**Computed maximum shift of a host atom and outward shift of the neighbours of silicon vacancies in crystals that contain germanium**

Calculations with r2SCAN in VASP gave the maximum shift of a host atom and outward shift of the neighbours shown here. The table contains 12 silicon vacancies in crystals that contain germanium.

```
crystal	crystal structure	defect	max. shift of a host atom (Å)	mean outward shift of neighbours (Å)
Si15Ge	Amm2	Si vacancy (site 3 of 11), cell of 31 atoms	0.1	0.0
Si9Ge	Cm	Si vacancy (site 8 of 9), cell of 29 atoms	0.1	-0.1
Si5Ge3	Amm2	Si vacancy (next to 4 Ge), cell of 31 atoms	0.2	-0.2
Si5Ge7	R3	Si vacancy (site 5 of 5), cell of 23 atoms	0.3	-0.2
SiGe	Cm	Si vacancy (site 4 of 5), cell of 29 atoms	0.4	-0.2
Si7GeSn2	Imm2	Si vacancy (site 3 of 7), cell of 29 atoms	0.4	-0.3
Si3Ge5	R3m	Si vacancy (site 3 of 3), cell of 31 atoms	0.4	-0.1
Si4GeC3	Amm2	Si vacancy (next to 2 C), cell of 31 atoms	0.5	0.2
Si10GeSn	Cm	Si vacancy (site 2 of 6), cell of 35 atoms	0.7	-0.2
Si4Ge3Sn	Cm	Si vacancy (next to 3 Si and 1 Sn), cell of 31 atoms	1.9	-0.4
Si5GeSn6	Cm	Si vacancy (site 1 of 5), cell of 23 atoms	2.1	-0.5
Si3Ge2	R-3m	Si vacancy (site 2 of 3), cell of 29 atoms	2.2	-0.6
```

The Si vacancy in Si4GeC3 has the largest outward shift of the neighbours, with 0.2 Å. The Si vacancy in Si3Ge2 has the smallest, with -0.6 Å. A larger maximum shift of a host atom tends to go with a smaller outward shift of the neighbours. The rule does not hold for every pair. The Si vacancy in Si4GeC3 and the Si vacancy in Si5Ge3 go against this tendency. The Si vacancy in Si4GeC3 has the larger maximum shift of a host atom of the two (0.5 Å against 0.2 Å). Yet its outward shift of the neighbours is larger (0.2 Å against -0.2 Å). The Si vacancy in Si10GeSn is a further exception. Its maximum shift of a host atom is larger than that of the Si vacancy in Si7GeSn2, at 0.7 Å against 0.4 Å. Its outward shift of the neighbours is nevertheless larger, at -0.2 Å against -0.3 Å. Split the table by whether the crystals contain tin. The 4 that do have a mean outward shift of the neighbours of -0.3 Å. The others average -0.1 Å.